Here we collect 9 crystals of space group Amm2 and their density and volume per atom. Every value was calculated with PBEsol, using VASP 6.6.1. Not every crystal in this list is necessarily one that can be made, since calculations of this kind don't show that, and some exist only on paper.

| crystal | density (g/cm³) | volume per atom (Å³) |
|---|---|---|
| BaSrNi2O4 | 5.8 | 14.5 |
| Pd2Pt3RuSi3 | 12.8 | 14.2 |
| Zr3Cu2Au2Pb2 | 11.7 | 19.0 |
| Mg3CdSe4 | 3.7 | 27.9 |
| CrW2B2C | 12.5 | 10.1 |
| InAuSn | 9.9 | 24.0 |
| NbWB2 | 11.6 | 10.7 |
| Y3BiS2O4 | 6.1 | 16.5 |
| Li2BrCl | 2.8 | 19.5 |

On the whole, the volume per atom and the density move in opposite directions: a larger volume per atom tends to come with a lower density. Zr3Cu2Au2Pb2 and BaSrNi2O4 go the other way. Although the volume per atom of Zr3Cu2Au2Pb2 (19.0 Å³) is larger than that of BaSrNi2O4 (14.5 Å³), the density of Zr3Cu2Au2Pb2 (11.7 g/cm³) is higher than that of BaSrNi2O4 (5.8 g/cm³). With a mean atomic mass of 134.3 u against 50.8 u for BaSrNi2O4, the atoms of Zr3Cu2Au2Pb2 are heavy enough to make it the denser of the two, despite the larger volume per atom of Zr3Cu2Au2Pb2. In terms of volume per atom, CrW2B2C sits at the low end with 10.1 Å³ and Mg3CdSe4 at the high end with 27.9 Å³.